We calculated the bulk modulus and volume per atom of 16 crystals of space group I4/mmm. The method was SevenNet-0, and the program was SevenNet.

```
crystal        bulk modulus (GPa)  volume per atom (Å³)
NaYBi                          20                33.617
CaLa2Cu2O6                    127                13.067
AlNi12Si2Ge                   181                10.988
Cd3Br4F2                       26                31.412
Ba4ZrHfSn2O12                 147                14.900
Hf2Ta5C7                      308                11.569
ThOs2Ge2                      146                18.664
KLaZrSnO6                     152                14.192
CoNi2Ge6                      104                15.551
K2CaH4                         20                19.775
Ba4PbO5                        65                21.335
CrFeRh2                       185                13.206
NiCu2Ag                       130                13.085
Ba4Zr2Hf2S11O                  75                24.953
CsRb3H2Br2                     23                41.590
MnAl4Ag                       119                17.037
```

Group the crystals that contain hafnium. There are 3 of them, with a mean bulk modulus of 177 GPa. The others average 100 GPa. In most cases, a crystal with a higher bulk modulus has a smaller volume per atom. This is a tendency, not a law. CaLa2Cu2O6 and Ba4ZrHfSn2O12 are a counterexample. With 147 GPa against 127 GPa, Ba4ZrHfSn2O12 has the higher bulk modulus. But its volume per atom is larger: 14.900 Å³, against 13.067 Å³ for CaLa2Cu2O6. A further case does not fit either. For Cd3Br4F2 the bulk modulus is 26 GPa, and for K2CaH4 it is 20 GPa. The bulk modulus of Cd3Br4F2 is therefore higher. Its volume per atom, however, is larger: 31.412 Å³ for Cd3Br4F2 and 19.775 Å³ for K2CaH4.